For 12 crystals of space group R3, the elastic constant C44 and elastic constant C13 were calculated with MACE-MPA-0 in MACE. The results are listed in the table below. The mean atomic mass follows from the formula of each crystal and therefore does not depend on the calculations.

| crystal | C44 (GPa) | C13 (GPa) | mean atomic mass (u) |
|---|---|---|---|
| ZnSnBi2O6 | 18.80 | 32.4 | 69.80 |
| TiCd2SnO6 | 23.91 | 85.6 | 48.74 |
| LiHgAs3O6 | 4.99 | 6.7 | 48.03 |
| Mn2FeSnO6 | 12.56 | 106.2 | 38.04 |
| ScTi2BiO6 | 44.47 | 127.7 | 44.57 |
| La2GaInO6 | 39.70 | 84.7 | 55.84 |
| AlGa3O6 | 87.28 | 119.6 | 33.21 |
| MgZn5S6 | 25.21 | 39.5 | 45.30 |
| Ir8Si7Ge | 98.52 | 201.9 | 112.94 |
| Co8Si7Ge | 122.58 | 158.9 | 46.29 |
| Be4InAu3 | 33.21 | 117.1 | 92.72 |
| Co3RuSi3Ge | 113.39 | 140.5 | 54.34 |

Sorted by elastic constant C13, the crystals fall roughly into the same order by elastic constant C44. A higher elastic constant C13 usually comes with a higher elastic constant C44. Mn2FeSnO6 and MgZn5S6 run against this tendency. Although the elastic constant C13 of Mn2FeSnO6 is higher, 106.2 GPa as against 39.5 GPa, its elastic constant C44 (12.56 GPa) is lower than that of MgZn5S6 (25.21 GPa). Ir8Si7Ge has the highest elastic constant C13 in the table (201.9 GPa). The lowest elastic constant C13 is found for LiHgAs3O6 (6.7 GPa).